## A table of outward shift of the neighbours and maximum shift of a host atom for point defects in crystals that contain nitrogen

The values in the following table, the outward shift of the neighbours and maximum shift of a host atom of 8 point defects in crystals that contain nitrogen, were obtained from SevenNet-l3i5 calculations in SevenNet.

```
crystal,crystal structure,defect,mean outward shift of neighbours (Å),max. shift of a host atom (Å)
Cu4HN,P-42m,"H vacancy, +1.2% biaxial strain in the (001) plane, cell of 23 atoms",-0.1,0.1
SiGe5N8,R-3m,"N vacancy (next to 4 Ge), cell of 27 atoms",0.0,0.2
ZrTiN2,Pmmn,"N vacancy (next to 4 Ti and 2 Zr), cell of 31 atoms",0.0,0.0
Al5GaN6,Cm,"Ga-on-Al antisite (site 3 of 5), cell of 36 atoms",0.1,0.1
AlB5N6,P31m,"B vacancy (site 2 of 2), cell of 35 atoms",0.1,0.2
Si5GeN8,I-4,"Si vacancy (site 1 of 2), cell of 27 atoms",0.2,0.2
Sc2Al2InN5,Cm,"Al vacancy (6-fold site), cell of 29 atoms",0.2,0.6
Al3Ga2InN6,P3m1,"Ga vacancy (site 2 of 2), cell of 35 atoms",0.3,0.3
```

The largest outward shift of the neighbours belongs to the Ga vacancy in Al3Ga2InN6 (0.3 Å) and the smallest to the H vacancy in Cu4HN (−0.1 Å). On the whole, the outward shift of the neighbours is larger where the maximum shift of a host atom is larger, although the rule is not strict. Not every pair fits, however. Compared with the Ga-on-Al antisite in Al5GaN6, the N vacancy in SiGe5N8 has the larger maximum shift of a host atom, 0.2 Å against 0.1 Å, and still its outward shift of the neighbours of 0.0 Å is smaller than the 0.1 Å of the Ga-on-Al antisite in Al5GaN6. The mean outward shift of the neighbours is 0.2 Å for the 4 crystals that contain aluminium and 0.0 Å for those that do not.